This update covers 19 crystals that contain arsenic, with the transverse speed of sound, shear modulus and density of each calculated with GFN1-xTB in tblite.

```
crystal            transverse speed of sound (km/s)  shear modulus (GPa)  density (g/cm³)
GaIn3AsN3 (Amm2)                               2.01                 24.5            6.088
Ga2In2AsN3 (Pm)                                2.17                 28.1            5.949
Al2Ga2SbAs3 (Pm)                               2.33                 25.4            4.702
GaAs (R-3m)                                    2.33                 25.6            4.720
Ga3AlAs4 (P3m1)                                2.46                 28.7            4.750
Al3Ga4As7 (P1)                                 2.52                 28.9            4.565
AlGa6As5N2 (Cm)                                2.56                 33.0            5.031
Ga5InAs3P3 (Cm)                                2.68                 33.1            4.616
Al3Ga2As4P (Imm2)                              2.74                 30.7            4.095
AlGa3As2P2 (Pm)                                2.86                 33.4            4.094
Al2GaAs2P (Cm)                                 2.92                 32.5            3.816
Ga3AsP2 (P3m1)                                 2.93                 35.8            4.170
Al4As3P (P-4m2)                                2.93                 30.1            3.501
Al4As3P (Cm)                                   2.94                 30.3            3.504
Al5As2P3 (C2)                                  3.44                 34.7            2.926
Al8AsP7 (R3)                                   3.67                 36.0            2.663
B4SbAsP2 (Cm)                                  4.97                116.4            4.705
B3AsPN (Cm)                                    5.32                115.4            4.072
B4AsN3 (P-43m)                                 7.11                216.8            4.295
```

As a rough rule here, the higher the density, the lower the transverse speed of sound. B4SbAsP2 and AlGa3As2P2 go against this. The density of B4SbAsP2 is higher (4.705 g/cm³ versus 4.094 g/cm³), but its transverse speed of sound, 4.97 km/s, is higher than the 2.86 km/s of AlGa3As2P2. None of the other crystals reaches the density of GaIn3AsN3, which is 6.088 g/cm³, and none goes below that of Al8AsP7, which is 2.663 g/cm³.